### Point defects in crystals that contain indium: distance to the site's neighbours, maximum gap near the Fermi level and maximum atomic spin moment

The values in this table are distance to the site's neighbours, maximum gap near the Fermi level and maximum atomic spin moment for 10 point defects in crystals that contain indium, calculated in the unnamed plane-wave code at the r2SCAN level.

| crystal | crystal structure | defect | mean distance to neighbours (Å) | max. gap near the Fermi level (eV) | max. spin moment of an atom (μB) |
|---|---|---|---|---|---|
| Al3Ga2InTe6 | – | Cd-doped, sheet, cell of 36 atoms | 2.7705 | 1.40 | 0.12 |
| ScGaIn2O6 | R3 | Pb-doped, cell of 40 atoms | 2.2969 | 1.55 | 0.13 |
| Al3InO6 | R3 | Hg-doped, cell of 40 atoms | 2.2394 | 3.13 | 0.17 |
| LiInTl2F6 | Fm-3m | Sn-doped, cell of 40 atoms | 2.1453 | 2.85 | 0.18 |
| AlGa2In3N6 | Cm | Hg-doped, cell of 36 atoms | 2.2546 | 0.43 | 0.23 |
| In2Si2O7 | C2/m | As-doped, cell of 44 atoms | 2.2138 | 1.25 | 0.34 |
| Al2Ga3InN6 | Cm | C-doped, cell of 36 atoms | 1.9787 | 1.28 | 0.35 |
| ZnAlInO4 | Imma | Ni-doped, cell of 28 atoms | 1.9709 | 0.59 | 0.84 |
| InN | wurtzite | Mn-doped, cell of 36 atoms | 1.9979 | 0.33 | 3.43 |
| AlIn3N4 | P-43m | Fe-doped, cell of 32 atoms | 1.9854 | 0.37 | 3.62 |

The maximum atomic spin moment and the distance to the site's neighbours broadly run in opposite directions here. A larger maximum atomic spin moment usually means a smaller distance to the site's neighbours, though not in every case. The trend does not hold everywhere. Mn-doped InN has a larger maximum atomic spin moment than C-doped Al2Ga3InN6 (3.43 μB vs. 0.35 μB), and still its distance to the site's neighbours (1.9979 Å) is larger than that of C-doped Al2Ga3InN6 (1.9787 Å).